# Calculated density and volume per atom of crystals that contain zinc

For 15 crystals that contain zinc I calculated the density and volume per atom with rigid-ion Morse, using LAMMPS, and the following table sets out the results. Unlike the other values, the mean atomic mass follows from the chemical formula and not from the calculations.

```
crystal	mean atomic mass (u)	density (g/cm³)	volume per atom (Å³)
Mg3ZnSi2O8 (Pmc2_1)	23	3.649	10.48
Mg5ZnO6 (P-3m1)	24	4.144	9.45
Mg3ZnO4 (Imm2)	25	3.764	11.16
Mg3ZnO4 (R3m)	25	4.430	9.48
Mg2ZnO3 (Immm)	27	4.786	9.37
ZnSiO3 (Pnma)	28	5.487	8.56
Mg3MnZn2O6 (P3m1)	30	4.021	12.20
TiZn2SiO6 (P4/mmm)	30	4.959	10.14
Mg3Zn5O8 (P3m1)	33	4.647	11.79
Zn4SiGe3O12 (R3)	35	6.256	9.28
Ca2Zn3O5 (R3m)	36	4.174	14.17
MgZr2ZnO6 (Cm)	37	5.517	11.08
Zn2SiSnO6 (R-3)	37	6.015	10.31
MgZn7O8 (Cm)	38	5.419	11.68
ZrZnO3 (R3c)	41	5.888	11.54
```

Broadly, I see density and mean atomic mass rising and falling together here, in the sense that a higher density tends to come with a higher mean atomic mass. I would point to ZnSiO3 and Ca2Zn3O5 as a case that goes against this. Although ZnSiO3 has the higher density (5.487 g/cm³, compared with 4.174 g/cm³), its mean atomic mass (28 u) is lower than that of Ca2Zn3O5 (36 u). Although the atoms of Ca2Zn3O5 are heavier, it is less dense than ZnSiO3. The reason is that they take up more room, 14.17 Å³ per atom against 8.56 Å³. Another exception I want to point out is Zn4SiGe3O12 against MgZn7O8: Zn4SiGe3O12 has the higher density (6.256 g/cm³ versus 5.419 g/cm³), but its mean atomic mass of 35 u is lower than the 38 u of MgZn7O8. For MgZn7O8 the mean atomic mass is larger than for Zn4SiGe3O12, yet the density is lower. I attribute this to the larger volume per atom of MgZn7O8: 11.68 Å³, compared with 9.28 Å³. The density ranges from 3.649 g/cm³ for Mg3ZnSi2O8 up to 6.256 g/cm³ for Zn4SiGe3O12. A near match in density, 5.487 g/cm³ for ZnSiO3 and 5.517 g/cm³ for MgZr2ZnO6, does not carry over to the mean atomic mass, which is 28 u and 37 u. Among the 9 crystals that contain magnesium, the density averages 4.486 g/cm³. Among the others it averages 5.463 g/cm³.